8 sheets that contain zinc, energy above the bulk and minimum direct gap. All values calculated with PBE+D3(BJ) in the unnamed plane-wave code.

```
crystal           form  energy above the bulk (J/m²)  minimum direct gap (eV)
ZnCd3Se4      3 layers                          0.52                     1.16
ZnSn3O4       3 layers                          0.50                     1.74
ZnGa2S4   single layer                          0.30                     1.36
Zn2NCl    single layer                          0.34                     0.50
ZnSnSe2   single layer                          0.36                     1.36
ZnSn2O3       2 layers                          0.37                     1.57
MgZnH4O4      2 layers                          0.60                     2.60
ZnH2O2        2 layers                          0.59                     2.37
```

The minimum direct gap of MgZnH4O4, 2.60 eV, is the largest in the table. That of Zn2NCl, 0.50 eV, is the smallest. The table shows a tendency toward a larger minimum direct gap in crystals with a higher energy above the bulk.

ZnCd3Se4 and ZnSn2O3 depart from this. The energy above the bulk of ZnCd3Se4 is higher (0.52 J/m² against 0.37 J/m²), but its minimum direct gap is smaller (1.16 eV against 1.57 eV). Crystals that contain oxygen (4 of them) average 2.07 eV in minimum direct gap. The remaining crystals average 1.09 eV.